Here I collect 13 aluminium vacancies in crystals that contain oxygen together with their defect formation energy, outward shift of the neighbours and maximum shift of a host atom. All values come from my own MACE-MPA-0 calculations in MACE 0.3.16.

```
crystal     crystal structure                                      defect  defect formation energy (eV)  mean outward shift of neighbours (Å)  max. shift of a host atom (Å)
CsAlO2                  Fd-3m                Al vacancy, cell of 31 atoms                         12.16                                 0.262                          0.979
Al2GaInO6                  Cm  Al vacancy (4-fold site), cell of 29 atoms                         12.04                                 0.301                          0.538
Na3LiAl4O8                 C2  Al vacancy (site 1 of 3), cell of 31 atoms                         12.18                                 0.373                          0.536
Al2O3                    C2/m  Al vacancy (6-fold site), cell of 29 atoms                          4.66                                 0.218                          0.380
Al2Cd3SnO8                 Cm  Al vacancy (site 2 of 2), cell of 27 atoms                         10.47                                 0.246                          0.341
ScAl2GaO6                  R3  Al vacancy (site 1 of 2), cell of 39 atoms                         10.75                                 0.181                          0.302
ZnAl4CdO8               F-43m                Al vacancy, cell of 27 atoms                         10.94                                 0.228                          0.285
ScAlO3                    R3c                Al vacancy, cell of 39 atoms                         11.54                                 0.161                          0.258
MgAl4CuO8               F-43m                Al vacancy, cell of 27 atoms                         10.66                                 0.202                          0.243
AlInO3                    R3c                Al vacancy, cell of 39 atoms                         10.34                                 0.169                          0.243
Mg2Al3InO8               R-3m                Al vacancy, cell of 27 atoms                         11.26                                 0.222                          0.239
YAlO3                    Pnma                Al vacancy, cell of 39 atoms                         11.64                                 0.146                          0.185
AlCuO2               P6_3/mmc                Al vacancy, cell of 31 atoms                          9.00                                 0.137                          0.141
```

Where the outward shift of the neighbours is larger, the maximum shift of a host atom is mostly larger as well. Not every pair fits. For the Al vacancy in Mg2Al3InO8 and the Al vacancy in ScAl2GaO6 the outward shift of the neighbours is 0.222 Å and 0.181 Å, the maximum shift of a host atom 0.239 Å and 0.302 Å, so the Al vacancy in Mg2Al3InO8 has the smaller maximum shift of a host atom in spite of its larger outward shift of the neighbours.

Here is another case that does not fit. Compared with the Al vacancy in CsAlO2, the Al vacancy in Na3LiAl4O8 has the larger outward shift of the neighbours, 0.373 Å against 0.262 Å, and still its maximum shift of a host atom is smaller: 0.536 Å as opposed to 0.979 Å. Of the crystals in the table, the Al vacancy in CsAlO2 has the largest maximum shift of a host atom (0.979 Å) and the Al vacancy in AlCuO2 the smallest (0.141 Å). Every defect considered is neutral, and I measure its energy against the pure elements as the source and sink of atoms.